## Table of films with (100) faces that contain silicon with density of states near the Fermi level and work function

What follows is a table of 13 films with (100) faces that contain silicon. The density of states near the Fermi level and work function in it were calculated at the revPBE level with SIESTA 5.4.2. Before these calculations, the structures had been relaxed with a different method, PBEsol.

```
crystal          crystal structure                    film  DOS within 0.2 eV of the Fermi level (states/eV per atom)  work function (eV)
Hf2TiTaSi4(100)                  –  7 Å, Ta at the surface                                                       0.61               3.571
NiSi(100)                     Pnma                   7.7 Å                                                       0.56               4.555
TiVSi2Ge2(100)                  C2                   4.2 Å                                                       0.55               4.122
Hf2TiNbSi4(100)                  –  7 Å, Nb at the surface                                                       0.65               3.571
NiPdSi2(100)                Pmn2_1                  10.2 Å                                                       0.38               4.441
NiPtSi2(100)                Pmn2_1                  10.5 Å                                                       0.35               4.653
Ni2Si(100)                    Pnma                   9.8 Å                                                       0.49               4.347
CoNiSiGe(100)                 P2_1                  13.5 Å                                                       0.53               4.318
Pd2SiGe(100)                Pmn2_1                   5.2 Å                                                       0.39               4.301
WMoSi4(100)                   C2/m                  15.6 Å                                                       0.28               4.355
HfTiSi2(100)                     –  7 Å, Ti at the surface                                                       0.58               3.396
TiNbSi2Ge2(100)                 C2                   4.3 Å                                                       0.48               4.066
ZrTiCoSi2(100)               I-4m2                   3.8 Å                                                       0.94               3.213
```

If you sort by work function, NiPtSi2(100) comes out on top with 4.653 eV and ZrTiCoSi2(100) at the bottom with 3.213 eV. As a rough rule, crystals with a higher density of states near the Fermi level here tend to have a smaller work function, though not in every case. For NiSi(100) and Pd2SiGe(100), the density of states near the Fermi level is 0.56 states/eV per atom and 0.39 states/eV per atom, and the work function is 4.555 eV and 4.301 eV. Here the crystal with the higher density of states near the Fermi level has the larger work function, against the tendency. The mean work function is 3.656 eV for the 6 crystals that contain titanium and 4.424 eV for all the others.